We calculated the volume per atom, longitudinal speed of sound and transverse speed of sound of 16 crystals that contain magnesium with PBEsol in VASP 6.6.1, and the results are listed below.

| crystal | structure | volume per atom (Å³) | longitudinal speed of sound (km/s) | transverse speed of sound (km/s) |
|---|---|---|---|---|
| CaMgAsBr | Pmm2 | 31.651 | 3.1 | 1.276 |
| MgCdHgSe3 | P3m1 | 27.777 | 3.5 | 1.605 |
| MgZnCd2Te4 | Pmm2 | 32.354 | 3.4 | 1.699 |
| MgHgS2 | P6_3mc | 23.996 | 4.0 | 1.801 |
| MgTa2O6 | Amm2 | 17.114 | 4.0 | 1.816 |
| Mg2TeSe | Cm | 29.569 | 4.0 | 1.861 |
| Cs2Mg2SbP | P4mm | 31.662 | 3.2 | 1.947 |
| LuMg3Sc2 | P-3m1 | 23.379 | 4.7 | 2.613 |
| Mg3BiH3 | Pm-3m | 21.083 | 4.6 | 2.706 |
| Mg2Sn | antifluorite | 25.535 | 4.8 | 2.820 |
| K2MgZnF6 | Fm-3m | 13.004 | 6.1 | 3.378 |
| MgGaInO4 | Imma | 11.640 | 6.6 | 3.475 |
| Sr3MgO4 | Pm-3m | 15.503 | 6.3 | 3.731 |
| CaMg2SbN | P4/mmm | 18.327 | 6.1 | 3.778 |
| Mg4SeO3 | Pm-3m | 12.544 | 7.6 | 4.601 |
| Mg6CdO7 | I4/mmm | 10.055 | 8.1 | 4.774 |

The volume per atom and the longitudinal speed of sound mostly pull in opposite directions here: a larger volume per atom usually comes with a lower longitudinal speed of sound. Not all crystals follow this pattern. The volume per atom is larger for Mg2Sn (25.535 Å³) than for MgTa2O6 (17.114 Å³), whereas the longitudinal speed of sound of Mg2Sn (4.8 km/s) is higher than that of MgTa2O6 (4.0 km/s). No crystal here goes above the volume per atom of MgZnCd2Te4, which is 32.354 Å³, or below that of Mg6CdO7, which is 10.055 Å³. On average, the volume per atom is 13.371 Å³ for the 5 crystals that contain oxygen and 25.303 Å³ for the rest.